Table of electron affinity, minimum direct gap and ionisation energy for films with (110) faces

The table lists the electron affinity, minimum direct gap and ionisation energy of 13 films with (110) faces, calculated with SCAN in VASP 6.6.1. Structures were not relaxed with the method used here but earlier, with PBE.

| crystal | crystal structure | film | electron affinity (eV) | minimum direct gap (eV) | ionisation energy (eV) |
|---|---|---|---|---|---|
| YN(110) | rock salt | 3.5 Å | 1.7 | 1.0 | 2.8 |
| Ga5Bi2Sb3(110) | – | 11 Å, Bi at the surface | 4.0 | 0.5 | 4.3 |
| SiGe(110) | zinc blende | 11.9 Å, H-capped | 3.4 | 1.3 | 4.7 |
| KAg3Se2(110) | C2/m | 4.2 Å | 2.5 | 2.5 | 4.9 |
| HgTe(110) | zinc blende | 7.1 Å | 4.4 | 0.7 | 5.1 |
| InAs(110) | zinc blende | 6.6 Å | 4.4 | 1.0 | 5.1 |
| MgGeP2(110) | I-42d | 6.2 Å | 4.8 | 0.8 | 5.5 |
| CsCl(110) | rock salt | 22.5 Å | 0.9 | 4.8 | 5.8 |
| AlN(110) | zinc blende | 6.2 Å | 3.1 | 3.1 | 6.0 |
| RbNaICl(110) | P4mm | 9.7 Å | 1.5 | 4.6 | 6.0 |
| NaBr(110) | rock salt | 6.4 Å | 2.0 | 4.1 | 6.1 |
| SiO2(110) | C222_1 | 13.2 Å | 4.8 | 2.0 | 6.8 |
| Si2N2O(110) | Cmc2_1 | 18.9 Å | 2.8 | 4.4 | 7.0 |

A larger electron affinity mostly goes with a smaller minimum direct gap in this table. The tendency does not hold for AlN(110) and YN(110): AlN(110) has the larger electron affinity, 3.1 eV against 1.7 eV, but a larger minimum direct gap, 3.1 eV against 1.0 eV. A second exception involves SiO2(110) and Ga5Bi2Sb3(110). SiO2(110) has the larger electron affinity (4.8 eV against 4.0 eV), yet its minimum direct gap of 2.0 eV is larger than the 0.5 eV found for Ga5Bi2Sb3(110).